## Table of refractive index and minimum optical phonon frequency for crystals that contain beryllium

For 12 crystals that contain beryllium, the table gives the refractive index and minimum optical phonon frequency as calculated with PBE in Quantum ESPRESSO 7.5. No calculation is needed for the mean atomic mass, which follows from the formula.

| crystal | long-wavelength refractive index | min. optical phonon at Γ (cm⁻¹) | mean atomic mass (u) |
|---|---|---|---|
| BeF2 (P6_222) | 1.32 | -36.30 | 16 |
| BeF2 (rutile) | 1.51 | -261.62 | 16 |
| BeF2 (fluorite) | 1.59 | -347.84 | 16 |
| ZnBeO2 (P3m1) | 1.96 | 176.41 | 27 |
| Be2AlN2Cl (P-6m2) | 2.26 | -132.71 | 18 |
| BeSe (wurtzite) | 2.45 | 98.04 | 44 |
| LiBeP (P4/nmm) | 2.87 | 194.52 | 16 |
| LiBeAs (P4/nmm) | 3.05 | 109.22 | 30 |
| MgBe2P2 (P-3m1) | 3.10 | 160.07 | 21 |
| BeCdSi2P4 (I-4) | 3.23 | 102.98 | 38 |
| LiBeSb (P6_3/mmc) | 3.83 | -80.29 | 46 |
| LiBeBi (P6_3/mmc) | 4.21 | -145.08 | 75 |

Crystals with a higher mean atomic mass tend to have a higher refractive index as well. An exception is ZnBeO2: its mean atomic mass is higher than that of LiBeP (27 u against 16 u), yet its refractive index is lower (1.96 against 2.87).

BeSe and MgBe2P2 form another exception. Although the mean atomic mass of BeSe is higher (44 u against 21 u), its refractive index is lower (2.45 against 3.10). At the extremes of refractive index stand LiBeBi with 4.21 and BeF2 (P6_222) with 1.32. The table reports imaginary frequencies with a negative sign. Any such mode means that the structure, as given, is not stable.